The table lists the formation energy, minimum direct gap and lattice parameter a of 7 crystals of space group I-42d, calculated with r2SCAN-L in VASP 6.6.1.

```json
[
  {"crystal": "ZnBeO2", "formation energy (eV/atom)": -2.183, "minimum direct gap (eV)": 3.0, "a (Å)": 4.2746},
  {"crystal": "ZnBeS2", "formation energy (eV/atom)": -1.057, "minimum direct gap (eV)": 3.5, "a (Å)": 5.1550},
  {"crystal": "Ga2SiS", "formation energy (eV/atom)": -0.337, "minimum direct gap (eV)": 1.6, "a (Å)": 5.5431},
  {"crystal": "MgHgS2", "formation energy (eV/atom)": -0.874, "minimum direct gap (eV)": 1.5, "a (Å)": 5.7854},
  {"crystal": "CdGeP2", "formation energy (eV/atom)": -0.149, "minimum direct gap (eV)": 1.0, "a (Å)": 5.7875},
  {"crystal": "MgHgTe2", "formation energy (eV/atom)": -0.554, "minimum direct gap (eV)": 1.1, "a (Å)": 6.5119},
  {"crystal": "GePbP2", "formation energy (eV/atom)": 0.060, "minimum direct gap (eV)": 0.3, "a (Å)": 6.8005}
]
```

A larger lattice parameter a mostly goes with a smaller minimum direct gap. ZnBeS2 departs from this trend: its lattice parameter a of 5.1550 Å exceeds the 4.2746 Å of ZnBeO2, yet its minimum direct gap of 3.5 eV is larger than the 3.0 eV of ZnBeO2.